Calculations with TPSS, carried out in VASP 6.6.1, gave the ionisation energy, band gap and electron affinity of 15 single layers shown in the table. These calculations were performed on structures previously relaxed with PBEsol.

| crystal | ionisation energy (eV) | band gap (eV) | electron affinity (eV) |
|---|---|---|---|
| BiAsS3 | 5.9 | 1.5 | 4.396 |
| WMoS2O2 | 5.6 | 1.3 | 4.277 |
| PtSnSe4 | 5.5 | 1.0 | 4.562 |
| HfSe2 | 5.5 | 0.6 | 4.976 |
| InI | 4.7 | 2.1 | 2.562 |
| PtSnSe2S2 | 5.5 | 0.9 | 4.624 |
| PdSeO3 | 5.3 | 1.3 | 3.989 |
| PbSeO3 | 6.3 | 1.2 | 5.115 |
| Hf2Se3S | 5.7 | 0.6 | 5.065 |
| As2Te3 | 4.7 | 0.7 | 4.040 |
| PtSnS4 | 6.1 | 1.4 | 4.761 |
| As2Se3 | 5.1 | 0.8 | 4.323 |
| GaBiS3 | 6.1 | 1.9 | 4.169 |
| InCl | 5.2 | 2.8 | 2.358 |
| PbS | 4.4 | 1.7 | 2.608 |

The mean band gap was 0.9 eV among the 7 crystals that contain selenium and 1.7 eV among those that did not. On the whole, the electron affinity and the band gap moved in opposite directions: crystals whose electron affinity was larger mostly had a smaller band gap. Compared with As2Te3, PtSnS4 had a larger electron affinity (4.761 eV against 4.040 eV) but a larger band gap (1.4 eV against 0.7 eV), contrary to the trend.